17 crystals of space group C2/m that contain selenium were calculated with r2SCAN in VASP 6.6.1. The table gives their density, volume per atom and band gap. Mean atomic mass needs no calculation. The formula fixes it.

\begin{tabular}{lrrrr}
\hline
crystal & density (g/cm³) & volume per atom (Å³) & band gap (eV) & mean atomic mass (u) \\
\hline
Se & 5.7 & 22.940 & 0.00 & 79 \\
Ge3SnSe4 & 5.7 & 23.565 & 0.00 & 82 \\
Ge8TeSe7 & 5.8 & 22.695 & 0.00 & 79 \\
Ge5TeSe4 & 5.8 & 23.115 & 0.17 & 81 \\
Sn4Te2SeS & 6.1 & 28.741 & 0.00 & 105 \\
Ge3Te2Se & 6.1 & 25.085 & 0.23 & 92 \\
GeSn4PbSe6 & 6.3 & 26.866 & 0.00 & 102 \\
WSnTe3Se & 6.7 & 31.621 & 0.00 & 127 \\
Cd6Te2Se3S & 6.8 & 24.506 & 0.00 & 100 \\
Cd4Te3Se & 7.0 & 27.004 & 0.00 & 114 \\
Co2NiSe4 & 7.1 & 16.350 & 0.00 & 70 \\
OsSe4 & 7.6 & 22.030 & 0.00 & 101 \\
Cd3Pb9Te6Se4S2 & 7.7 & 29.913 & 0.82 & 139 \\
Pb4TeSeS2 & 7.8 & 29.265 & 0.80 & 137 \\
Pb6Te2SeS3 & 7.8 & 29.663 & 0.83 & 139 \\
Pb8TeSe7 & 8.1 & 30.120 & 0.62 & 146 \\
Hg4SeS3 & 9.3 & 21.837 & 0.00 & 122 \\
\hline
\end{tabular}

Where the mean atomic mass is higher, the volume per atom is usually larger too. The trend breaks for Hg4SeS3 and Ge3Te2Se. Although the mean atomic mass of Hg4SeS3 is higher, at 122 u against 92 u, its volume per atom of 21.837 Å³ is smaller than the 25.085 Å³ of Ge3Te2Se. The same holds for OsSe4 and Ge3SnSe4. With 101 u, OsSe4 has a higher mean atomic mass than Ge3SnSe4 at 82 u, but its volume per atom of 22.030 Å³ is smaller than the value of 23.565 Å³ found for Ge3SnSe4.